Listed in the table are the density of states near the Fermi level and substitution energy of 11 point defects in crystals that contain titanium, computed with LDA using the VASP code.

```
crystal    crystal structure                      defect  DOS within 0.4 eV of the Fermi level (states/eV per atom)  substitution energy (eV)
Ti2Ag                 I4/mmm  Au-doped, cell of 27 atoms                                                      0.795                    -0.887
TiAl2               I4_1/amd  Zn-doped, cell of 24 atoms                                                      0.450                     0.272
Ti5WC6                  C2/m   B-doped, cell of 36 atoms                                                      0.273                     0.431
TiTaAl2                 C2/m  Zn-doped, cell of 36 atoms                                                      0.616                     0.453
TiTaCo6               P4/mmm  Zr-doped, cell of 32 atoms                                                      1.224                     0.457
TiMnIn2O6              P-6m2  Pb-doped, cell of 30 atoms                                                      0.226                     0.548
TiAl3Mo3                  R3  Zr-doped, cell of 35 atoms                                                      0.796                     0.559
Ti3Hg             Cu3Au type  Cd-doped, cell of 32 atoms                                                      1.309                     0.564
TiSi2                   Cmcm  Ta-doped, cell of 30 atoms                                                      0.294                     0.810
TiNbCo4                F-43m  Au-doped, cell of 24 atoms                                                      1.343                     1.060
TiTaNbC3                P3m1  Sn-doped, cell of 24 atoms                                                      0.308                     5.920
```

We looked for a connection between density of states near the Fermi level and substitution energy in these data but found none that is clear. Of all the crystals in the table, Sn-doped TiTaNbC3 has the highest substitution energy, at 5.920 eV, and Au-doped Ti2Ag the lowest substitution energy, at -0.887 eV. The mean substitution energy is 2.277 eV for the 3 crystals that contain tantalum and 0.420 eV for all other crystals in the table.